### Comparison of crystals that contain zinc by volume per atom, density and minimum direct gap

The 10 crystals that contain zinc in the table were treated with PBE+D3(BJ) in SIESTA 5.4.2, and their volume per atom, density and minimum direct gap are given as calculated.

| crystal | structure | volume per atom (Å³) | density (g/cm³) | minimum direct gap (eV) |
|---|---|---|---|---|
| Ca2ZnF6 | Immm | 12.72 | 3.76 | 5.42 |
| ZnF2 | Pbcn | 11.76 | 4.87 | 4.01 |
| Mg3ZnO4 | Pm-3m | 9.58 | 4.38 | 3.36 |
| Zn4SeS3 | P3m1 | 20.13 | 4.50 | 1.85 |
| MgZn2CdS4 | P3m1 | 21.96 | 3.74 | 1.82 |
| ZnSnO2 | P4mm | 16.31 | 5.50 | 1.66 |
| MgZn2O3 | I-4m2 | 12.05 | 4.66 | 1.59 |
| Zn2BeHgTe4 | C2 | 28.86 | 6.12 | 1.09 |
| ZnCdTe2 | P3m1 | 31.87 | 5.64 | 0.85 |
| ZnCdHgS3 | P3m1 | 23.83 | 5.51 | 0.70 |

Ordered by minimum direct gap, the crystals fall roughly into the reverse order of volume per atom. Compared with MgZn2O3, Zn4SeS3 has a larger minimum direct gap (1.85 eV against 1.59 eV) but a larger volume per atom (20.13 Å³ against 12.05 Å³), contrary to the trend. A further exception is Ca2ZnF6, which has a larger minimum direct gap than Mg3ZnO4 (5.42 eV against 3.36 eV) but a larger volume per atom (12.72 Å³ against 9.58 Å³).